# Crystals that contain caesium compared by density, volume per atom and band gap

Using Quantum ESPRESSO at the PBE level, the density, volume per atom and band gap were obtained for 10 crystals that contain caesium. They are listed below. The mean atomic mass needs no calculation beyond the formula itself. Bear in mind that PBE usually gives band gaps below the measured values.

| crystal | density (g/cm³) | volume per atom (Å³) | mean atomic mass (u) | band gap (eV) |
|---|---|---|---|---|
| Cs2BiAsO4 (C2) | 5.168 | 24.651 | 76.7 | 2.33 |
| Cs3NbAl2C3 (P-62m) | 4.701 | 22.828 | 64.6 | 0.00 |
| CsCdI2Cl (Pmmm) | 4.567 | 38.877 | 106.9 | 1.66 |
| CsPbIBr2 (P4/mmm) | 4.494 | 46.319 | 125.4 | 1.55 |
| Cs3Sb (Fm-3m) | 4.258 | 50.740 | 130.1 | 0.63 |
| Cs2Al2SO3 (R-3m) | 3.954 | 20.989 | 50.0 | 3.48 |
| CsScSO (Pmm2) | 3.471 | 27.022 | 56.5 | 1.36 |
| CsLiMoO4 (I-4) | 3.351 | 21.222 | 42.8 | 4.43 |
| CsRbBrCl (P4/mmm) | 3.146 | 44.034 | 83.4 | 4.37 |
| CsSrCl3 (Cmcm) | 3.046 | 35.639 | 65.4 | 5.24 |

Of all the entries, Cs3Sb has the largest volume per atom, at 50.740 Å³. The smallest is that of Cs2Al2SO3, at 20.989 Å³. There is a general tendency for the mean atomic mass to increase with the volume per atom. CsScSO and Cs2BiAsO4 go against this: CsScSO has the larger volume per atom (27.022 Å³ against 24.651 Å³), yet its mean atomic mass is lower (56.5 u against 76.7 u).